Debye temperature and minimum optical phonon frequency of crystals of space group P4mm that contain gallium

Each row is one of 6 crystals of space group P4mm that contain gallium, with its Debye temperature and minimum optical phonon frequency as calculated with PBEsol in VASP.

| crystal | elastic Debye temperature (K) | min. optical phonon at Γ (cm⁻¹) |
|---|---|---|
| GaInSbP | 176.50 | 19.72 |
| AlGaAu | 223.52 | 55.33 |
| GaCoAgAu | 252.40 | 87.65 |
| AlGaNiPd | 358.65 | 106.19 |
| MnCr3AlGa | 589.26 | 148.84 |
| ScAl2GaN4 | 914.78 | 149.09 |

The order by Debye temperature matches the order by minimum optical phonon frequency exactly, from the first crystal to the last. If we look down the Debye temperature column, ScAl2GaN4 has the highest Debye temperature, 914.78 K, while GaInSbP has the lowest Debye temperature, 176.50 K.